Calculated band gaps for crystals that contain gallium

The table below lists the band gaps of 10 crystals that contain gallium, calculated with G0W0@PBE in VASP. Before the calculations, each structure was relaxed using LDA. Note on the columns: the mean atomic mass is obtained from the formula, not from the calculations.

| crystal | structure | band gap (eV) | mean atomic mass (u) |
|---|---|---|---|
| Sc2AlGaO6 | P-6m2 | 5.4 | 28 |
| NaGaF4 | R-3m | 8.2 | 28 |
| Ga2AsP | Pmn2_1 | 1.7 | 61 |
| GaInN2 | Pmc2_1 | 1.2 | 53 |
| AlGa2InAs4 | Cm | 1.5 | 73 |
| ScGa2PO7 | Cm | 6.5 | 30 |
| ScGaN2 | R-3m | 2.6 | 36 |
| Ga3PO7 | R3m | 6.1 | 32 |
| GaIn2P3 | Imm2 | 1.7 | 65 |
| GaP | R-3m | 1.3 | 50 |

The mean atomic mass and the band gap tend to run in opposite directions: where the mean atomic mass is higher, the band gap is usually smaller. An exception: GaIn2P3 has a higher mean atomic mass than GaP (65 u and 50 u), but the band gap of GaIn2P3, 1.7 eV, is larger than that of GaP, 1.3 eV.

The tendency fails for AlGa2InAs4 and GaInN2 too. Although the mean atomic mass of AlGa2InAs4, 73 u, is higher than that of GaInN2, 53 u, the band gap of AlGa2InAs4, 1.5 eV, is larger than that of GaInN2, 1.2 eV. Of all entries, NaGaF4 has the largest band gap (8.2 eV) and GaInN2 the smallest (1.2 eV). Averaged over the 3 crystals that contain oxygen, the band gap is 6.0 eV, compared with 2.6 eV for the remaining crystals.